Record of maximum atomic spin moment and gap between filled and empty levels for nitrogen interstitials

For 7 nitrogen interstitials, the maximum atomic spin moment and gap between filled and empty levels were calculated with HSE06 using the unnamed plane-wave code. The results are tabulated below. Before these runs, the structures had been relaxed using r2SCAN.

```
crystal     crystal structure                            defect  max. spin moment of an atom (μB)  gap between filled and empty levels (eV)
MnS                     I-4m2  N interstitial, cell of 33 atoms                             4.252                                      0.83
ScGa5N6                    R3  N interstitial, cell of 25 atoms                             0.317                                      1.73
YGa2N3                   P3m1  N interstitial, cell of 25 atoms                             0.308                                      1.43
Ga3InN4                P6_3mc  N interstitial, cell of 49 atoms                             0.249                                      1.42
Al2GaInN4               P-42m  N interstitial, cell of 65 atoms                             0.242                                      2.40
Sc3AlIn2N6               P31m  N interstitial, cell of 37 atoms                             0.225                                      1.57
Ba2ZnAsN               P2_1/m  N interstitial, cell of 31 atoms                             0.218                                      1.16
```

The maximum atomic spin moment ranged from 0.218 μB for the N interstitial in Ba2ZnAsN up to 4.252 μB for the N interstitial in MnS. No clear tendency linked the gap between filled and empty levels to the maximum atomic spin moment among these crystals. Averaged over the 4 crystals that contain gallium, the maximum atomic spin moment was 0.279 μB, against 1.565 μB for the rest.